Elastic constant C12, elastic constant C13 and longitudinal speed of sound of crystals of space group P-4m2

This section reports calculated elastic constant C12, elastic constant C13 and longitudinal speed of sound for 9 crystals of space group P-4m2. All values come from r2SCAN calculations carried out in the unnamed code.

| crystal | C12 (GPa) | C13 (GPa) | longitudinal speed of sound (km/s) |
|---|---|---|---|
| GaInAsP | 26.67 | 52.2 | 4.97 |
| InCuSe2 | 32.76 | 52.0 | 4.04 |
| TaNbC2 | 161.05 | 174.7 | 6.19 |
| La2O3 | 75.58 | 54.4 | 5.02 |
| Al3CuP2Se2 | 36.29 | 62.6 | 6.10 |
| In2AsN | 59.25 | 72.0 | 4.59 |
| MgCdTe2 | 22.43 | 33.1 | 3.48 |
| AlGa3P4 | 30.01 | 62.3 | 6.67 |
| GaInSb2 | 19.27 | 34.6 | 3.86 |

In terms of longitudinal speed of sound, AlGa3P4 (6.67 km/s) and MgCdTe2 (3.48 km/s) mark the two ends of the range. There is a general tendency for the elastic constant C13 to be higher where the longitudinal speed of sound is higher, although the pattern is not strict. An exception is La2O3 compared with In2AsN: although the longitudinal speed of sound of La2O3 is higher (5.02 km/s against 4.59 km/s), its elastic constant C13 is lower (54.4 GPa against 72.0 GPa). A mean longitudinal speed of sound of 5.91 km/s is found for the 3 crystals that contain phosphorus, and one of 4.53 km/s for those that do not. TaNbC2 and Al3CuP2Se2 are practically level in longitudinal speed of sound, with 6.19 km/s and 6.10 km/s, yet their elastic constant C13 differs clearly, being 174.7 GPa for the former and 62.6 GPa for the latter.